You'll find 10 crystals of space group R3m listed below together with their volume per atom and maximum zone-centre phonon frequency without LO shift, each calculated with PET-OMat-S using UPET.

```
crystal      volume per atom (Å³)  max. phonon at Γ, no LO shift (cm⁻¹)
Ti3Co8Mo                     12.1                                   371
TiMoSiC                      13.0                                   656
MgZn4Se4S                    23.6                                   326
Cd2TeS                       31.0                                   240
Si9C                         18.4                                   730
Hg3Pb5Se4S4                  34.2                                   241
Sc2Ga2InN5                   11.1                                   643
TiTaW5Mo                     16.3                                   273
Hg4SnTeSe4                   26.1                                   144
Li2IBr                       29.4                                   332
```

The table suggests that the volume per atom tends to be smaller in crystals whose maximum zone-centre phonon frequency without LO shift is higher, at least as a rule. There are exceptions, such as Si9C compared with Ti3Co8Mo. The maximum zone-centre phonon frequency without LO shift is higher for Si9C, at 730 cm⁻¹ rather than 371 cm⁻¹, and yet the volume per atom is larger, at 18.4 Å³ rather than 12.1 Å³. These results don't show whether each crystal can be made, and a few of them have only ever existed on paper.